### Calculation of bulk modulus, Young's modulus and longitudinal speed of sound for crystals of two elements

The bulk modulus, Young's modulus and longitudinal speed of sound of 14 crystals of two elements were obtained from MACE-MPA-0 calculations performed with MACE and are collected in the table.

| crystal | structure | bulk modulus (GPa) | Young's modulus (GPa) | longitudinal speed of sound (km/s) |
|---|---|---|---|---|
| Al3Fe | Cu3Au type | 128 | 139 | 7.0 |
| Co2Ni | P4/nmm | 209 | 263 | 6.2 |
| Ni4Rh | Immm | 217 | 251 | 6.0 |
| SiGe | P-3m1 | 78 | 113 | 6.0 |
| NbW3 | Cmmm | 324 | 332 | 5.5 |
| MnW3 | R-3m | 277 | 325 | 5.2 |
| CoCu2 | I4/mmm | 147 | 156 | 5.1 |
| CoCu3 | Imm2 | 145 | 144 | 4.9 |
| PtAs2 | Pa-3 | 141 | 183 | 4.8 |
| Mg7Hf | Fm-3m | 43 | 53 | 4.7 |
| Ge7C | Amm2 | 71 | 82 | 4.6 |
| KAs2 | cubic Laves | 52 | 52 | 4.2 |
| CuCl | zinc blende | 37 | 26 | 3.5 |
| InTe | Pnnm | 19 | 26 | 2.3 |

A tendency is observed for the Young's modulus to be higher where the bulk modulus is higher. Not every pair fits. For Ni4Rh the bulk modulus is 217 GPa and the Young's modulus is 251 GPa. For Co2Ni they are 209 GPa and 263 GPa. The Young's modulus of Ni4Rh is lower, although its bulk modulus is higher.